Crystals that contain oxygen: calculated net spin moments per atom

For 14 crystals that contain oxygen I calculated the net spin moments per atom with r2SCAN, using VASP. The results are in the table. The crystal structures had been relaxed with PBE before these calculations. The mean atomic mass was not a result of the calculations but followed from the formula.

\begin{tabular}{lrrr}
\hline
crystal & structure & net moment per atom (μB) & mean atomic mass (u) \\
\hline
Zr2HfMoO8 & Pmm2 & 0.2 & 48.74 \\
Mn2InBiO6 & R3 & 0.8 & 52.97 \\
ZnCr2O4 & spinel & 0.9 & 33.34 \\
BaSrMn2O6 & Fm-3m & 0.6 & 43.08 \\
Ca2TaVO6 & P4/mmm & 0.2 & 40.80 \\
V2FeAuO7 & C2 & 0.5 & 42.43 \\
MgFeO2 & R-3m & 1.0 & 28.04 \\
Hf2TiNbO8 & I-4m2 & 0.1 & 52.15 \\
MnFeP2O6 & R3 & 0.1 & 26.87 \\
TaNb2VO8 & Cmmm & 0.3 & 45.47 \\
CoRh2O4 & spinel & 0.4 & 46.96 \\
HfTiV2O8 & Immm & 0.2 & 38.02 \\
CdCuO2 & R3m & 0.3 & 51.99 \\
Ba2RuSnO6 & Fm-3m & 0.2 & 59.04 \\
\hline
\end{tabular}

Plotting the mean atomic mass against the net spin moment per atom for these crystals gave no clear pattern. The 3 crystals that contain hafnium had a mean net spin moment per atom of 0.2 μB, against 0.5 μB for the rest.